Computed maximum atomic spin moment and formation energy of selected crystals of space group P2/m

This table contains calculated values of maximum atomic spin moment and formation energy for 9 crystals of space group P2/m. All calculations were done in VASP 6.6.1 using PBE.

| crystal | max. spin moment of an atom (μB) | formation energy (eV/atom) |
|---|---|---|
| In6CoCu2Pd3 | 0.54 | -0.25 |
| Zr2Hf2In5Ni2 | 0.00 | -0.33 |
| Mn3NiAs8 | 1.08 | -0.22 |
| V11ReB8 | 0.00 | -0.72 |
| V11CoB8 | 1.23 | -0.70 |
| Fe5Ru7B3 | 2.68 | -0.03 |
| V11CrB8 | 0.00 | -0.72 |
| Mg3CuO4 | 0.20 | -2.15 |
| Fe3NiPt | 2.74 | -0.05 |

- The formation energy is highest for Fe5Ru7B3 (-0.03 eV/atom) and lowest for Mg3CuO4 (-2.15 eV/atom).
- A higher formation energy usually goes together with a larger maximum atomic spin moment in this table.
- The trend is broken by In6CoCu2Pd3 and V11CoB8. With -0.25 eV/atom, In6CoCu2Pd3 has a higher formation energy than V11CoB8 with -0.70 eV/atom, but the maximum atomic spin moment of In6CoCu2Pd3 (0.54 μB) is smaller than that of V11CoB8 (1.23 μB).
- Averaged over the 3 crystals that contain nickel, the formation energy is -0.20 eV/atom, compared with -0.76 eV/atom for the remaining crystals.